# Substitution energy and density of states near the Fermi level of point defects in crystals that contain rhodium

This table holds substitution energy and density of states near the Fermi level for 6 point defects in crystals that contain rhodium, all calculated in Quantum ESPRESSO at the PBEsol level.

```
crystal   crystal structure                      defect  substitution energy (eV)  DOS within 0.4 eV of the Fermi level (states/eV per atom)
BaRh2As2             I4/mmm  Pb-doped, cell of 25 atoms                     1.307                                                        0.6
FeRh              CsCl type  Au-doped, cell of 32 atoms                     0.702                                                        1.1
Zr2Rh                I4/mcm  Ni-doped, cell of 24 atoms                     0.637                                                        1.2
RhIr3O8                Cmmm  Cl-doped, cell of 24 atoms                     2.827                                                        0.5
Rh                      fcc  Zn-doped, cell of 27 atoms                    -0.281                                                        1.4
LiRh2As             Heusler  Co-doped, cell of 32 atoms                     0.750                                                        0.5
```

A higher density of states near the Fermi level generally goes with a lower substitution energy, though not in every case. Pb-doped BaRh2As2 and Co-doped LiRh2As go against this tendency. Pb-doped BaRh2As2 has the higher density of states near the Fermi level (0.6 states/eV per atom against 0.5 states/eV per atom), yet its substitution energy is higher: 1.307 eV against 0.750 eV. The defects are treated as neutral, with energies for atom exchange against the pure elements.